Table of distance to the site's neighbours and change in volume per atom for point defects in crystals that contain arsenic

The table below lists the distance to the site's neighbours and change in volume per atom of 10 point defects in crystals that contain arsenic, all calculated with LDA in VASP 6.6.1.

| crystal | crystal structure | defect | mean distance to neighbours (Å) | change in volume (%) |
|---|---|---|---|---|
| In6As5P | C222 | Te-doped, cell of 24 atoms | 2.853 | 3.06 |
| In2AsP | P3m1 | S-doped, cell of 36 atoms | 2.608 | 0.17 |
| GaIn5As3N3 | P31m | P-doped, cell of 36 atoms | 2.431 | -0.57 |
| AlAs | zinc blende | P-doped, cell of 54 atoms | 2.493 | 0.23 |
| B3SbAs2 | Imm2 | Si-doped, cell of 30 atoms | 2.038 | -0.51 |
| AlGaIn2As4 | R3m | Si-doped, cell of 32 atoms | 2.436 | 0.24 |
| Al3SbAsP | P3m1 | Se-doped, cell of 24 atoms | 2.578 | 1.03 |
| Al4AsP3 | Amm2 | 25% Pb | 2.664 | 8.59 |
| BeSnAs2 | R3m | Ge-doped, cell of 28 atoms | 2.386 | -0.02 |
| Ga6AsP2N3 | P31m | 5.56% Zn | 2.163 | -0.64 |

- On the whole, the distance to the site's neighbours follows the change in volume per atom: where the change in volume per atom is larger, the distance to the site's neighbours tends to be larger too.
- The tendency does not hold for Si-doped AlGaIn2As4 and S-doped In2AsP. Although the change in volume per atom of Si-doped AlGaIn2As4 is larger (0.24 % against 0.17 %), its distance to the site's neighbours is smaller than that of S-doped In2AsP (2.436 Å against 2.608 Å).
- Splitting the table helps here: the 5 crystals that contain phosphorus reach a mean distance to the site's neighbours of 2.573 Å, and the remaining ones 2.357 Å.
- The largest distance to the site's neighbours in the table belongs to Te-doped In6As5P (2.853 Å), and the smallest to Si-doped B3SbAs2 (2.038 Å).